# Memo on band gaps of crystals that contain carbon

For 12 crystals that contain carbon I calculated the band gaps with HSE06 in Quantum ESPRESSO. The results are in the table that follows. All structures used here had already been relaxed with PBEsol. I derived the mean atomic mass from each formula. It is not an output of the calculations.

| crystal | structure | mean atomic mass (u) | band gap (eV) |
|---|---|---|---|
| Li4PC2N3 | Amm2 | 12 | 3.00 |
| Li4SiPCN3 | Amm2 | 14 | 2.32 |
| CO2 | P4_12_12 | 15 | 8.83 |
| SiC | P6_3mc | 20 | 2.98 |
| SiC | wurtzite | 20 | 3.25 |
| KCNO | R3m | 20 | 5.78 |
| Al4C3 | R-3m | 21 | 2.16 |
| K2CaC2O6 | R-3m | 22 | 6.29 |
| KPCO | R3m | 25 | 4.29 |
| TiSiC2 | P6_3mc | 25 | 1.87 |
| SrC2 | P-1 | 37 | 3.06 |
| SrC2 | I4/mmm | 37 | 2.79 |

The band gap ranges from 1.87 eV for TiSiC2 to 8.83 eV for CO2. Knowing the mean atomic mass of a crystal in this set tells me little about its band gap. I split the table into the 4 crystals that contain oxygen and the remainder. The mean band gap is 6.30 eV in the first group and 2.68 eV in the second.